# Values of volume per atom and band gap for crystals of space group P-4m2 that contain bromine

Below are 9 crystals of space group P-4m2 that contain bromine with their volume per atom and band gap. The values come from calculations with PBE, run in VASP. The mean atomic mass is fixed by the formula. It is not an output of the calculations.

```
crystal       mean atomic mass (u)  volume per atom (Å³)  band gap (eV)
Rb3KSe2Br12                   78.5                35.136          1.736
Cs2Li2BrCl3                   58.2                30.895          4.559
Cs2Sr2Br3Cl3                  78.7                40.706          4.502
Ni2PBr                        57.1                17.729          0.000
Cs2Pb2Br3Cl3                 102.6                40.684          1.967
Cs2Ba2Br3Cl3                  88.7                46.756          4.104
CuAgBr2                       82.8                27.106          0.403
Cs2Ge2Br3Cl3                  75.7                33.180          0.906
RbK3Se2Br12                   73.3                34.343          1.687
```

A higher mean atomic mass goes with a larger volume per atom in most cases here. One exception is CuAgBr2 against RbK3Se2Br12. CuAgBr2 has the higher mean atomic mass (82.8 u against 73.3 u), but its volume per atom is smaller: 27.106 Å³ against 34.343 Å³. Compare Cs2Li2BrCl3 and Ni2PBr. Their mean atomic mass is almost equal (58.2 u and 57.1 u), but their volume per atom is not (30.895 Å³ and 17.729 Å³). Of these crystals, 5 contain chlorine. Their mean volume per atom is 38.444 Å³, against 28.579 Å³ for the others. At 46.756 Å³, the volume per atom of Cs2Ba2Br3Cl3 is the largest here. The volume per atom of Ni2PBr, 17.729 Å³, is the smallest.